Calculations with PBEsol in SIESTA give the density of states near the Fermi level and formation energy shown here. The set holds 14 crystals of space group R3m.

```
crystal     DOS within 0.2 eV of the Fermi level (states/eV per atom)  formation energy (eV/atom)
TiBiO3                                                          0.581                     −2.1775
VBiO3                                                           0.609                     −1.8081
RuBiO3                                                          0.589                     −0.9426
LaZnGaPt                                                        0.622                     −0.7019
ZrTiVC2                                                         0.608                     −0.6479
In2Pd3PCl                                                       0.336                     −0.4494
WMoN                                                            0.538                     −0.4484
AlAgTeS                                                         0.216                     −0.3976
ZnAl2Ga2Pt                                                      0.322                     −0.2899
Al3Sb2AsP4                                                      0.250                     −0.0774
Mn2TeSe                                                         0.458                      0.0267
AsTe3                                                           0.583                      0.1106
BeGeSb2                                                         0.114                      0.1535
ZnSnTeC                                                         0.116                      0.4937
```

ZnSnTeC has the highest formation energy in the table, at 0.4937 eV/atom. TiBiO3 has the lowest formation energy, at −2.1775 eV/atom. Density of states near the Fermi level and formation energy tend to move in opposite directions. Where the density of states near the Fermi level is higher, the formation energy is mostly lower. Not every crystal fits. AsTe3 has a higher density of states near the Fermi level than In2Pd3PCl (0.583 states/eV per atom against 0.336 states/eV per atom), but a higher formation energy (0.1106 eV/atom against −0.4494 eV/atom). The 3 crystals that contain bismuth have a mean formation energy of −1.6427 eV/atom. The others average −0.2025 eV/atom.